The values in this table are lattice parameter a, density and effective electron mass for 7 crystals of space group P3m1, calculated in SIESTA at the PBE+D3(BJ) level. It is worth remembering that a calculation of this type cannot say whether a crystal can be made. Some of the ones listed here exist only on paper.

| crystal | a (Å) | density (g/cm³) | electron mass (mₑ) |
|---|---|---|---|
| Ga2SeS | 3.711 | 4.46 | 0.169 |
| MgZn3Se2S2 | 3.975 | 4.14 | 0.163 |
| Zn2Cd2SeS3 | 3.977 | 4.85 | 0.136 |
| Cd4SeS3 | 4.170 | 5.06 | 0.117 |
| Ga4Te2SeS | 3.916 | 5.03 | 0.111 |
| HgPbTeSe | 4.660 | 6.68 | 0.101 |
| In4Se3S | 4.018 | 5.26 | 0.084 |

HgPbTeSe has the highest density, at 6.68 g/cm³, while MgZn3Se2S2 has the lowest, at 4.14 g/cm³. The effective electron mass and the density broadly run in opposite directions here. A larger effective electron mass usually means a lower density, though not in every case. An example that does not fit is Ga2SeS against MgZn3Se2S2: 0.169 mₑ against 0.163 mₑ in effective electron mass, but 4.46 g/cm³ against 4.14 g/cm³ in density, so the density of Ga2SeS is higher.